# Computed maximum gap near the Fermi level, change in volume per atom and substitution energy of point defects in crystals that contain molybdenum

Calculated maximum gap near the Fermi level, change in volume per atom and substitution energy are given here for 6 point defects in crystals that contain molybdenum. The method is rev-vdW-DF2, and the program is VASP.

| crystal | crystal structure | defect | max. gap near the Fermi level (eV) | change in volume (%) | substitution energy (eV) |
|---|---|---|---|---|---|
| Mo4Te5Se3 | Pm | Br-doped, cell of 24 atoms | 0.52 | 0.452 | 0.8 |
| W3MoSe4S4 | Pmm2 | Cl-doped, cell of 24 atoms | 0.73 | -1.639 | 0.7 |
| WMo3S8 | Pmm2 | Br-doped, cell of 24 atoms | 0.52 | 1.231 | 1.5 |
| MoS2 | P6_3/mmc | Cr-doped, cell of 24 atoms | 0.64 | -1.179 | 0.8 |
| WMoTe2S2 | P-6m2 | As-doped, cell of 24 atoms | 0.24 | -0.260 | 1.3 |
| WMoSe2S2 | P3m1 | As-doped, cell of 24 atoms | 0.67 | -0.841 | 1.4 |

Of the crystals in the table, Br-doped WMo3S8 has the largest change in volume per atom, at 1.231 %. The smallest change in volume per atom belongs to Cl-doped W3MoSe4S4, at -1.639 %. The change in volume per atom and the maximum gap near the Fermi level tend to move in opposite directions in this table. The tendency fails for Br-doped WMo3S8 and As-doped WMoTe2S2. The change in volume per atom is 1.231 % for Br-doped WMo3S8 and -0.260 % for As-doped WMoTe2S2. The maximum gap near the Fermi level is 0.52 eV for Br-doped WMo3S8 and 0.24 eV for As-doped WMoTe2S2, so that of Br-doped WMo3S8 is larger. The defects are neutral. Their energies refer to atoms exchanged with the pure elements.